Crystals that contain magnesium: density and mean nearest-neighbour distance

Calculated with vdW-DF2 in VASP, the density and mean nearest-neighbour distance of 11 crystals that contain magnesium are collected in the table below. From the formula alone follows the mean atomic mass, which is therefore not a calculated quantity.

```
crystal	density (g/cm³)	mean atomic mass (u)	mean nearest-neighbour distance (Å)
Mg2Si (antifluorite)	1.9	25.6	2.77
Mg3ZnSe2S2 (Cmm2)	3.0	45.0	2.50
Mg3ZnSe2S2 (Pm)	3.0	45.0	2.49
Mg3ZnS4 (P-43m)	2.4	33.3	2.45
Mg4SeO3 (Pm-3m)	3.5	28.0	2.37
MgBe2P2 (P-3m1)	2.3	20.9	2.33
MgO (rock salt)	3.4	20.2	2.14
MgBe2N2 (P-3m1)	3.0	14.1	1.87
MgZnC2N4 (P2/m)	3.1	21.2	1.48
Mg3ZnC4N8 (R-3m)	2.7	18.6	1.48
MgCN2 (R-3m)	2.4	16.1	1.48
```

Nearly equal in mean atomic mass, at 20.9 u and 21.2 u, MgBe2P2 and MgZnC2N4 still differ clearly in mean nearest-neighbour distance, at 2.33 Å and 1.48 Å. In general, a higher mean atomic mass goes with a larger mean nearest-neighbour distance in this table. The tendency does not hold for Mg3ZnSe2S2 (Pm) and Mg2Si. Of the two, Mg3ZnSe2S2 (Pm) has the higher mean atomic mass (45.0 u against 25.6 u), while its mean nearest-neighbour distance is smaller: 2.49 Å against 2.77 Å.